I ran 13 crystals of three elements through VASP at the rev-vdW-DF2 level. The table gives their effective electron mass and density. The mean atomic mass is not a result of the runs. It comes from the formula.

| crystal | structure | mean atomic mass (u) | electron mass (mₑ) | density (g/cm³) |
|---|---|---|---|---|
| MgIn2H8 | P-3m1 | 23.8 | 0.590 | 2.7 |
| Li7AgO4 | Cm | 18.4 | 0.644 | 3.2 |
| B2AsN | Pmm2 | 27.6 | 0.475 | 3.4 |
| CdGe2Cl6 | P-3m1 | 52.3 | 0.476 | 3.4 |
| B3SbN2 | R32 | 30.4 | 0.904 | 3.5 |
| CrPCl | P3m1 | 39.5 | 1.097 | 3.5 |
| GeICl | Pnma | 78.3 | 0.415 | 4.3 |
| CaSnO2 | P4mm | 47.7 | 0.385 | 4.5 |
| NiSnI6 | R3 | 117.4 | 0.938 | 5.5 |
| ZnSnTe2 | Pmn2_1 | 109.8 | 0.141 | 5.6 |
| MgPbO2 | P4/nmm | 65.9 | 0.397 | 6.0 |
| WMo3O8 | P-6m2 | 50.0 | 0.651 | 7.2 |
| SnPbO2 | P4mm | 89.5 | 0.287 | 7.8 |

The density ranges from 2.7 g/cm³ for MgIn2H8 to 7.8 g/cm³ for SnPbO2. Density and mean atomic mass tend to go together. Where the density is higher, the mean atomic mass is usually higher too. The trend breaks for WMo3O8 and GeICl. Their densities are 7.2 g/cm³ and 4.3 g/cm³, their mean atomic masses 50.0 u and 78.3 u. So WMo3O8 has the higher density but a lower mean atomic mass. Why is GeICl less dense than WMo3O8 with heavier atoms? Its atoms take up more room, 29.96 Å³ against 11.48 Å³. There is a further exception in B3SbN2 and CdGe2Cl6. B3SbN2 has the higher density (3.5 g/cm³ against 3.4 g/cm³), but its mean atomic mass of 30.4 u is lower than the 52.3 u of CdGe2Cl6. Group the crystals by whether they contain oxygen. The 5 that do have a mean density of 5.7 g/cm³. The others come to 4.0 g/cm³.